Calculated defect formation energy, maximum shift of a host atom, density of states near the Fermi level and outward shift of the neighbours for point defects in crystals that contain nitrogen

Here are 9 point defects in crystals that contain nitrogen with their defect formation energy, maximum shift of a host atom, density of states near the Fermi level and outward shift of the neighbours. These values come from PBE calculations run in VASP.

```
crystal     crystal structure                                             defect  defect formation energy (eV)  max. shift of a host atom (Å)  DOS within 0.4 eV of the Fermi level (states/eV per atom)  mean outward shift of neighbours (Å)
HfTi4C2N3                  Cm         Ti vacancy (site 1 of 4), cell of 29 atoms                           4.7                          0.123                                                      0.257                                  0.10
Hf3TiN4                  Pmm2         Hf vacancy (site 1 of 3), cell of 31 atoms                           3.7                          0.098                                                      0.295                                  0.08
ZrHf3Nb2N6               P3m1          N vacancy (site 1 of 6), cell of 35 atoms                           3.2                          0.087                                                      0.345                                  0.04
Ga2PN                    P3m1         Ga vacancy (next to 1 N), cell of 35 atoms                           2.2                          0.493                                                      0.124                                  0.13
ZrHf3N4                  Cmmm                       Zr vacancy, cell of 31 atoms                           2.0                          0.082                                                      0.272                                  0.05
Nb4C3N                   Fmm2          C vacancy (site 2 of 2), cell of 23 atoms                           1.0                          0.046                                                      0.598                                  0.05
CaN2                   I4/mmm                       Ca vacancy, cell of 23 atoms                           0.8                          0.060                                                      0.468                                  0.05
ZrHfCrN3                 P3m1                       Cr vacancy, cell of 23 atoms                           0.4                          0.100                                                      0.278                                  0.09
Ta2NbN3                Pmc2_1  Nb-on-Ta antisite (3-fold site), cell of 24 atoms                           0.0                          0.010                                                      0.128                                  0.01
```

Maximum shift of a host atom and outward shift of the neighbours broadly move in the same direction in this set: a larger maximum shift of a host atom tends to come with a larger outward shift of the neighbours. The N vacancy in ZrHf3Nb2N6 and the C vacancy in Nb4C3N go against the trend. The maximum shift of a host atom is larger for the N vacancy in ZrHf3Nb2N6 (0.087 Å versus 0.046 Å), but the outward shift of the neighbours of the N vacancy in ZrHf3Nb2N6 (0.04 Å) is smaller than that of the C vacancy in Nb4C3N (0.05 Å).

The 3 crystals that contain niobium have a mean outward shift of the neighbours of 0.03 Å, and the rest have a mean of 0.08 Å. The largest outward shift of the neighbours in the table belongs to the Ga vacancy in Ga2PN (0.13 Å). The smallest belongs to the Nb-on-Ta antisite in Ta2NbN3 (0.01 Å).

All defects here are neutral. Their energies refer to atoms exchanged with the pure elements.